**Films with (010) faces and their calculated surface energy and mean nearest-neighbour distance**

The table below lists the surface energy and mean nearest-neighbour distance of 8 films with (010) faces, all calculated with PET-OMat-S in UPET 0.3.1.

| crystal | crystal structure | film | surface energy (J/m²) | mean nearest-neighbour distance (Å) |
|---|---|---|---|---|
| BeCd2Se2S(010) | Imm2 | 6.1 Å | 0.4 | 2.364 |
| MgCoF4(010) | Cmmm | 6.6 Å | 0.6 | 1.970 |
| Ta3Nb2C5(010) | Immm | 6.7 Å | 1.2 | 2.182 |
| NiPtGe2(010) | Pmc2_1 | 12.1 Å | 1.4 | 2.420 |
| TiW(010) | Cmmm | 11.3 Å | 2.2 | 2.703 |
| Fe2Co(010) | Fmmm | 7.9 Å | 2.4 | 2.425 |
| Ir5Ru(010) | C2/m | 16.2 Å | 2.9 | 2.661 |
| WMo(010) | Imma | 4.4 Å | 2.9 | 2.575 |

The surface energy and the mean nearest-neighbour distance go roughly hand in hand: a higher surface energy usually comes with a larger mean nearest-neighbour distance. WMo(010) and TiW(010) go against this trend. WMo(010) has the higher surface energy of the two (2.9 J/m² against 2.2 J/m²), yet its mean nearest-neighbour distance, 2.575 Å, is smaller than that of TiW(010), 2.703 Å.